Crystals of space group I4/mmm that contain nitrogen: maximum zone-centre phonon frequency without LO shift, elastic constant C13, Young's modulus and elastic constant C11

Below, 14 crystals of space group I4/mmm that contain nitrogen with their maximum zone-centre phonon frequency without LO shift, elastic constant C13, Young's modulus and elastic constant C11, each value calculated at the PET-OMat-S level in UPET 0.3.1.

\begin{tabular}{lrrrr}
\hline
crystal & max. phonon at Γ, no LO shift (cm⁻¹) & C13 (GPa) & Young's modulus (GPa) & C11 (GPa) \\
\hline
Ti3NbN4 & 573.31 & 140.2 & 376.45 & 544 \\
HfTi2N3 & 586.67 & 125.4 & 371.39 & 465 \\
Zr4CN3 & 549.17 & 111.4 & 365.94 & 487 \\
Ti2CrN3 & 585.51 & 125.2 & 355.99 & 456 \\
ZrHf4N5 & 514.82 & 121.6 & 341.16 & 421 \\
Ta2Nb3CN4 & 679.83 & 138.5 & 329.38 & 487 \\
YSc2N3 & 572.79 & 89.4 & 318.99 & 355 \\
Sc4InN5 & 614.00 & 110.8 & 314.40 & 383 \\
Sc5In2N7 & 610.85 & 112.9 & 302.45 & 376 \\
Nb2CrN3 & 547.64 & 145.1 & 291.24 & 423 \\
Zr2TaN3 & 531.18 & 131.6 & 286.89 & 415 \\
Y2In3N5 & 557.74 & 107.6 & 238.54 & 275 \\
YIn4N5 & 534.69 & 115.3 & 235.29 & 287 \\
Li2GeN2 & 919.22 & 33.4 & 39.35 & 72 \\
\hline
\end{tabular}

Crystals with a higher Young's modulus tend to have a higher elastic constant C11 as well, though not without exceptions. YSc2N3 goes against this: its Young's modulus is higher than that of Nb2CrN3 (318.99 GPa against 291.24 GPa), yet its elastic constant C11 is lower (355 GPa against 423 GPa).

A further exception is Ti2CrN3 against Ta2Nb3CN4. Ti2CrN3 has 355.99 GPa for Young's modulus and Ta2Nb3CN4 has 329.38 GPa, so Ti2CrN3 has the higher Young's modulus, while the elastic constant C11 of Ti2CrN3 (456 GPa) is lower than that of Ta2Nb3CN4 (487 GPa). The Young's modulus of Ti3NbN4 is the highest in the set (376.45 GPa), and that of Li2GeN2 is the lowest (39.35 GPa). For the 3 entries that contain titanium, the average Young's modulus comes to 367.94 GPa, and for the remainder to 278.51 GPa.